# Computed distance to the site's neighbours and change in volume per atom for point defects in crystals that contain palladium

For 19 point defects in crystals that contain palladium, the distance to the site's neighbours and change in volume per atom given below were calculated at the PBE level using VASP.

| crystal | crystal structure | defect | mean distance to neighbours (Å) | change in volume (%) |
|---|---|---|---|---|
| CoPdSi4 | P4/mmm | 25% Cu | 2.43 | 1.973 |
| BaNaPdH3 | P6_3/mmc | Sr-doped, cell of 36 atoms | 2.58 | 1.789 |
| PdPtSi | half-Heusler | Fe-doped, cell of 24 atoms | 2.36 | -1.556 |
| PdS | P4_2/m | 6.25% Au | 2.40 | 0.750 |
| Co2Pd | I4/mmm | 20% Ni | 2.60 | -2.484 |
| NiPd5Te6 | P-3m1 | 5.56% Bi | 2.87 | 0.317 |
| PdSe2 | Pa-3 | As-doped, cell of 24 atoms | 2.54 | -0.535 |
| LaPd2As2 | I4/mmm | Au-doped, cell of 25 atoms | 2.66 | 1.100 |
| Pd4Si3Ge | Pm | 8.33% Sb, −3% biaxial strain in the (010) plane | 2.73 | 2.109 |
| PdPt3Si2 | C222 | 12.5% As | 2.56 | 1.431 |
| PdPt | P4/mmm | 25% Fe, −0.75% biaxial strain in the (001) plane | 2.77 | -1.368 |
| PdTeSe | P3m1 | S-doped, cell of 27 atoms | 2.50 | -0.662 |
| La2Pd3IrGe4 | P4mm | 12.5% Zn | 2.58 | -0.102 |
| PdPtSi2 | Pmn2_1 | 6.25% Sb | 2.76 | 2.471 |
| Cs4PdPtC4 | P-3m1 | 25% Ba | 3.84 | -6.158 |
| Li2CdPd | Heusler | 12.5% In | 2.75 | 0.190 |
| SrPd2AsP | P4mm | 25% K | 3.37 | -0.020 |
| MgPd3 | I4/mmm | 8.33% Cd | 2.83 | 2.041 |
| PdPtS2 | Pmmm | 16.7% P | 2.31 | 0.028 |

Within this set, the distance to the site's neighbours shows no consistent dependence on the change in volume per atom. Of all entries, the distance to the site's neighbours is largest for Cs4PdPtC4 with 25% Ba, at 3.84 Å, and smallest for PdPtS2 with 16.7% P, at 2.31 Å.